**Calculated net spin moment per atom and volume per atom of crystals of space group R-3m**

Data: net spin moment per atom and volume per atom of 16 crystals of space group R-3m, each value calculated in VASP with PBE+U.

| crystal | net moment per atom (μB) | volume per atom (Å³) |
|---|---|---|
| Gd2Co17C3 | 0.267 | 11.76 |
| Zn2CrFe3O8 | 0.143 | 11.05 |
| Ba2MnSeO6 | 0.000 | 14.07 |
| Mg4MnNi3O8 | 0.687 | 9.71 |
| K2BaCo2F8 | 0.462 | 17.95 |
| Cs2FeS2O8 | 0.000 | 17.03 |
| Fe3Cu2SbO8 | 0.000 | 11.66 |
| Na3MnFe3O8 | 0.800 | 11.53 |
| Ba4CrW2O12 | 0.105 | 14.11 |
| RbCo2O3 | 0.333 | 15.51 |
| Eu2Zn11Ga6 | 0.000 | 17.98 |
| K2SrCo2F8 | 0.462 | 17.52 |
| Na2Mn3InO8 | 0.714 | 12.30 |
| K2CaCo2F8 | 0.462 | 17.19 |
| GdFe12C6 | 0.360 | 9.45 |
| Ba6Cr2W3O18 | 0.000 | 14.01 |

For these crystals, the volume per atom gives no clear indication of the net spin moment per atom.